## Sheets that contain molybdenum and their calculated mean nearest-neighbour distance and energy above the bulk

Listed below are the mean nearest-neighbour distance and energy above the bulk of 15 sheets that contain molybdenum. The numbers come from calculations with PET-MAD-S 1.6+D3(BJ) as the method and UPET 0.3.1 as the code.

```
crystal             form  mean nearest-neighbour distance (Å)  energy above the bulk (J/m²)
WMoSe3S     single layer                                2.468                         0.427
TiMo3Se2S6  single layer                                2.424                         0.435
Mo2SeS3     single layer                                2.422                         0.441
WMoTeSe3        2 layers                                2.550                         0.446
Mo3Se2S4    single layer                                2.429                         0.451
Mo2TeSe3        2 layers                                2.555                         0.451
MoSe2           3 layers                                2.525                         0.451
WMo3Se7S    single layer                                2.494                         0.451
Mo5Te2Se8       2 layers                                2.547                         0.459
WMoSe4          3 layers                                2.522                         0.469
W2Mo2Se3S5  single layer                                2.430                         0.475
WMoO4           3 layers                                2.012                         0.476
MoAsF       single layer                                2.293                         0.519
W3MoS8          2 layers                                2.406                         0.537
MoAsBr          4 layers                                2.556                         0.572
```

The mean nearest-neighbour distance and the energy above the bulk show no clear relation in this table.